The following table gives calculated minimum direct gap and electron affinity for 12 films with (100) faces. The calculations used vdW-DF-C09 and were carried out in SIESTA. The structures used here were first relaxed with PBE. The tabulated values were then calculated on those fixed structures.

\begin{tabular}{lrrrr}
\hline
crystal & crystal structure & film & minimum direct gap (eV) & electron affinity (eV) \\
\hline
BaSrHf2O6(100) & I-42m & 11.7 Å & 3.71 & 1.950 \\
Cs2S3(100) & Cmc2\_1 & 11.7 Å & 1.48 & 2.351 \\
ZrHfO4(100) & I-4m2 & 4.0 Å & 4.61 & 2.854 \\
CdSn2O3(100) & C2/m & 9.1 Å & 1.56 & 2.933 \\
Sr2ZrTiO6(100) & I4/m & 8.5 Å & 2.86 & 3.010 \\
Sc3Al2N5(100) & C2/m & 13.9 Å & 1.18 & 3.625 \\
Ge3Sn2(100) & C2/m & 6.2 Å, H-capped & 1.16 & 3.642 \\
TiWO5(100) & Pmn2\_1 & 3.8 Å & 2.62 & 4.153 \\
AlGa2As3(100) & Imm2 & 10.2 Å & 1.29 & 4.163 \\
ScInO3(100) & C2/m & 5.8 Å & 1.83 & 4.215 \\
Si2GeC(100) & Pmn2\_1 & 12.4 Å & 0.38 & 4.711 \\
Al3AsP2(100) & I-4m2 & 5.9 Å & 0.50 & 5.093 \\
\hline
\end{tabular}

The electron affinity spans a range from 1.950 eV for BaSrHf2O6(100) up to 5.093 eV for Al3AsP2(100). Sorting by minimum direct gap and by electron affinity gives broadly opposite orders, since crystals with a larger minimum direct gap tend to have a smaller electron affinity. When ScInO3(100) and Sc3Al2N5(100) are compared, the tendency is reversed: ScInO3(100) has the larger minimum direct gap, 1.83 eV against 1.18 eV, yet its electron affinity is larger, 4.215 eV against 3.625 eV. Group the rows into the 3 crystals that contain aluminium and the rest. The first group has a mean electron affinity of 4.294 eV, the second a mean of 3.313 eV.